Calculated values of density, Fermi velocity, volume per atom and maximum zone-centre phonon frequency without LO shift for crystals of two elements

For 14 crystals of two elements, the table gives the density, Fermi velocity, volume per atom and maximum zone-centre phonon frequency without LO shift. The values come from calculations with PBEsol, carried out in the unnamed plane-wave code.

| crystal | density (g/cm³) | mean Fermi velocity (×10⁵ m/s) | volume per atom (Å³) | max. phonon at Γ, no LO shift (cm⁻¹) |
|---|---|---|---|---|
| NbRu (CsCl type) | 10.4 | 3.2 | 15.47 | 131.86 |
| MnBe3 (Cu3Au type) | 4.1 | 3.2 | 8.37 | 591.52 |
| Pd2W (I4/mmm) | 14.8 | 1.9 | 14.84 | 218.58 |
| TiC (rock salt) | 5.0 | 5.6 | 9.89 | 540.49 |
| TaNb3 (P4/mmm) | 10.9 | 4.9 | 17.55 | 216.37 |
| Al2Pt (antifluorite) | 8.1 | 9.9 | 17.06 | 297.74 |
| LaIn (CsCl type) | 7.1 | 3.3 | 29.56 | 103.75 |
| Al3Pt (Cu3Au type) | 7.7 | 6.8 | 14.85 | 347.37 |
| In2Au (CdI2 type) | 10.5 | 11.2 | 22.46 | 144.33 |
| LiFe3 (Cu3Au type) | 6.8 | 3.3 | 10.59 | 553.35 |
| LaCu2 (P6/mmm) | 7.4 | 5.5 | 19.77 | 190.60 |
| AlIn3 (P4/mmm) | 6.6 | 10.3 | 23.36 | 192.03 |
| VC (rock salt) | 6.0 | 4.8 | 8.72 | 571.22 |
| MgMo (CsCl type) | 6.0 | 3.8 | 16.51 | 312.58 |

Among these crystals, LaIn reaches the largest volume per atom. The crystal with the smallest volume per atom is MnBe3. On the whole, the crystals with the higher maximum zone-centre phonon frequency without LO shift are those with the smaller volume per atom.

Compare TaNb3 with NbRu. The maximum zone-centre phonon frequency without LO shift is 216.37 cm⁻¹ for TaNb3 and 131.86 cm⁻¹ for NbRu. The volume per atom, however, is 17.55 Å³ for TaNb3 and 15.47 Å³ for NbRu, so it is larger for TaNb3. Averaged over the 3 crystals that contain indium, the volume per atom is 25.13 Å³. For the remaining crystals the mean is 13.97 Å³.